For 16 crystals that contain lithium, the density and band gap were calculated with PBEsol using the unnamed plane-wave code, and the results are collected in the following table. No calculation is needed for the mean atomic mass, which is given by the formula.

```
crystal,structure,density (g/cm³),band gap (eV),mean atomic mass (u)
LiAu7O4,C2/m,12.197,0.44,120.81
LiAuSb,P4/nmm,8.253,0.00,108.56
LiIr2Si,Heusler,14.611,0.00,104.87
Li2YSbTe2Se2,P2/m,5.255,0.60,79.71
LiSbSe2,R-3m,5.315,0.52,71.66
KLiIBr,R3m,3.478,3.58,63.21
Li2AuCl3,P-3m1,4.916,1.38,52.87
LiTaO3,R-3,7.043,4.46,47.18
LiWAsO6,Imma,5.030,2.43,40.19
Li2TiNb,P4/mmm,4.301,0.00,38.66
LiNbNCl,P-6m2,4.692,0.00,37.33
Li2BiPO6,R3,5.655,1.55,34.98
KLiNb2O6,R3,4.386,2.73,32.78
LiMg14Ga,Amm2,1.999,0.00,26.06
Li5Y,P6/mmm,1.593,0.00,20.60
Li7SbO6,R3,3.422,3.75,19.02
```

LiIr2Si has the highest density in the table, 14.611 g/cm³, and Li5Y the lowest density, 1.593 g/cm³. A tendency can be seen for the mean atomic mass to be higher in crystals whose density is higher.

Li2BiPO6 and KLiIBr run against this tendency: the density of Li2BiPO6 is higher (5.655 g/cm³ against 3.478 g/cm³), yet its mean atomic mass is lower (34.98 u against 63.21 u). Since density is mean atomic mass divided by volume per atom, heavier atoms can be offset by a larger volume. This is what happens for KLiIBr, whose volume per atom is 30.2 Å³ against 10.3 Å³ for Li2BiPO6, which makes KLiIBr the less dense crystal. Close in density (3.478 g/cm³ and 3.422 g/cm³), the crystals KLiIBr and Li7SbO6 are far apart in mean atomic mass, at 63.21 u and 19.02 u. Taken on their own, the 3 crystals that contain gold give a mean density of 8.455 g/cm³, against 5.137 g/cm³ for the rest.